# Calculated transverse speed of sound, Poisson's ratio and Young's modulus for crystals that contain molybdenum

The table below lists the transverse speed of sound, Poisson's ratio and Young's modulus of 15 crystals that contain molybdenum, all calculated with PBEsol in VASP.

\begin{tabular}{lrrr}
\hline
crystal & transverse speed of sound (km/s) & Poisson's ratio & Young's modulus (GPa) \\
\hline
Ta2Mo (P-3m1) & 2.1 & 0.368 & 181.76 \\
CaMo2PbO8 (I-4) & 2.3 & 0.324 & 81.73 \\
Re3Mo (Pmm2) & 2.6 & 0.347 & 331.48 \\
La2MoO6 (P-31m) & 2.6 & 0.382 & 113.78 \\
Ta2NbMo3 (P4/mmm) & 2.7 & 0.335 & 241.92 \\
CaMoO4 (I4\_1/amd) & 2.7 & 0.342 & 74.03 \\
Cu2Mo (P6/mmm) & 3.0 & 0.312 & 236.65 \\
TiMo2 (I4/mmm) & 3.3 & 0.306 & 245.43 \\
VMo3 (Cmmm) & 3.4 & 0.315 & 288.26 \\
Hf3MoC4 (Pm-3m) & 4.0 & 0.214 & 477.20 \\
W2MoSi6 (C222) & 4.3 & 0.220 & 386.94 \\
Ta2MoSi6 (C222) & 4.3 & 0.200 & 368.72 \\
MoN (WC type) & 4.5 & 0.289 & 480.12 \\
MoB (I4\_1/amd) & 5.0 & 0.229 & 534.89 \\
TiMoC2 (P4/mmm) & 5.6 & 0.219 & 538.29 \\
\hline
\end{tabular}

The Young's modulus runs from 74.03 GPa for CaMoO4 up to 538.29 GPa for TiMoC2. There is a rough trend. A higher transverse speed of sound usually comes with a higher Young's modulus. This does not hold for Cu2Mo and Re3Mo, though: the transverse speed of sound of Cu2Mo is higher (3.0 km/s compared with 2.6 km/s), yet its Young's modulus is lower than that of Re3Mo (236.65 GPa compared with 331.48 GPa). For the 3 crystals that contain oxygen, the Young's modulus averages 89.85 GPa. The others average 359.31 GPa.